**Table of crystals of the WC type that contain aluminium with mean nearest-neighbour distance, lattice parameter c and maximum zone-centre phonon frequency without LO shift**

What follows is a table of 7 crystals of the WC type that contain aluminium. The mean nearest-neighbour distance, lattice parameter c and maximum zone-centre phonon frequency without LO shift in it were calculated at the r2SCAN level with VASP 6.6.1. Only the mean atomic mass is not a result of the calculations, since it is just the formula weight divided by the number of atoms.

\begin{tabular}{lrrrr}
\hline
crystal & mean nearest-neighbour distance (Å) & mean atomic mass (u) & c (Å) & max. phonon at Γ, no LO shift (cm⁻¹) \\
\hline
ZrAl & 3.030 & 59 & 4.92 & 305.2 \\
HfAl & 2.980 & 103 & 4.81 & 305.1 \\
NbAl & 2.867 & 60 & 4.63 & 341.7 \\
TaAl & 2.858 & 104 & 4.62 & 336.7 \\
TiAl & 2.846 & 37 & 4.63 & 353.1 \\
AlAg & 2.781 & 67 & 4.42 & 260.1 \\
AlW & 2.757 & 105 & 4.44 & 380.5 \\
\hline
\end{tabular}

On the whole, mean nearest-neighbour distance and lattice parameter c rise together here. Where the mean nearest-neighbour distance is larger, the lattice parameter c is usually larger as well. Compare TaAl with TiAl. Although TaAl has the larger mean nearest-neighbour distance, 2.858 Å against 2.846 Å, its lattice parameter c of 4.62 Å is smaller than that of TiAl, 4.63 Å. The series TiAl 4.63 Å, ZrAl 4.92 Å, HfAl 4.81 Å swaps a single element for the next one down its group, but the lattice parameter c neither rises nor falls all the way.